Table of density, volume per atom and band gap for crystals that contain aluminium

Calculations with PBE+D3 in VASP 6.6.1 gave the density, volume per atom and band gap of the 11 crystals that contain aluminium listed here.

```
crystal             density (g/cm³)  volume per atom (Å³)  band gap (eV)
Al3Ga2InAs6 (P31m)            4.522                24.012          0.741
AlBPN (P-6m2)                 2.310                14.874          0.382
GaAlP2 (Pmc2_1)               3.210                20.516          1.438
AlGa3O6 (R3)                  5.743                 9.603          3.155
AlGaIn2As4 (P-42m)            5.022                25.873          0.191
Al4AsPS3 (P-6m2)              2.974                19.232          0.000
GaAlAs2 (Pmc2_1)              4.411                23.203          0.962
InAlSb2 (R3m)                 4.923                32.491          0.324
AlIn2SbN2 (Imm2)              5.875                19.144          0.000
AlInP2 (R3m)                  3.669                23.055          1.378
AlInGe (P6_3/mmc)             5.200                22.826          0.000
```

A mean band gap of 1.297 eV was found for the 5 crystals that contain gallium, compared with 0.347 eV for the remainder. No clear relation between the density and the band gap appeared in this table.